### Mean nearest-neighbour distance, Debye temperature and elastic constant C12 of crystals that contain palladium

The table below lists the mean nearest-neighbour distance, Debye temperature and elastic constant C12 of 10 crystals that contain palladium, all calculated with CHGNet 0.3.0 in the chgnet package.

```
crystal     structure  mean nearest-neighbour distance (Å)  elastic Debye temperature (K)  C12 (GPa)
Cd3Pd      Cu3Au type                                3.010                            137      78.82
LaPd3      Cu3Au type                                2.992                            163      94.63
Au3Pd      Cu3Au type                                2.907                            119     141.11
Au3Pd           P-6m2                                2.857                             86     119.82
CdPd          WC type                                2.830                            158      92.56
MgPd3      Cu3Au type                                2.810                            218     117.88
CaPd5          P6/mmm                                2.767                            236      80.35
Mg2Pd    antifluorite                                2.748                            197      36.29
Cu3Pd      Cu3Au type                                2.625                            255     132.08
Be5Pd           F-43m                                2.244                            514      82.75
```

As a rule, though not without exceptions, a higher Debye temperature goes together with a smaller mean nearest-neighbour distance in this table. One exception is Cd3Pd compared with Au3Pd (P-6m2). Its Debye temperature of 137 K exceeds the 86 K of Au3Pd (P-6m2), while its mean nearest-neighbour distance of 3.010 Å is larger than the 2.857 Å of Au3Pd (P-6m2).